Crystals that contain titanium, calculated densities of states near the Fermi level

Calculated with WC in FLEUR MaX-R8.1: densities of states near the Fermi level for 8 crystals that contain titanium. The input structures are PBE relaxed structures. The mean atomic mass is fixed by the formula and is not a result of the runs.

```
crystal      structure  mean atomic mass (u)  DOS within 0.2 eV of the Fermi level (states/eV per atom)
ZrTiSi2Ge2        F222                  56.8                                                      0.361
TiMn2Mo        Heusler                  63.4                                                      0.363
Ti2NbN3           Immm                  38.4                                                      0.438
TiNbN2          P4/mmm                  42.2                                                      0.460
TiAl4             C2/m                  31.2                                                      0.499
Ti2WMoSi4           Pm                  61.0                                                      0.548
Ti3TaN4          P-3m1                  47.6                                                      0.625
Ti3Ir3Si2Ge      P-62m                  94.3                                                      0.704
```

Here mean atomic mass says little about density of states near the Fermi level. Density of states near the Fermi level is highest for Ti3Ir3Si2Ge (0.704 states/eV per atom) and lowest for ZrTiSi2Ge2 (0.361 states/eV per atom).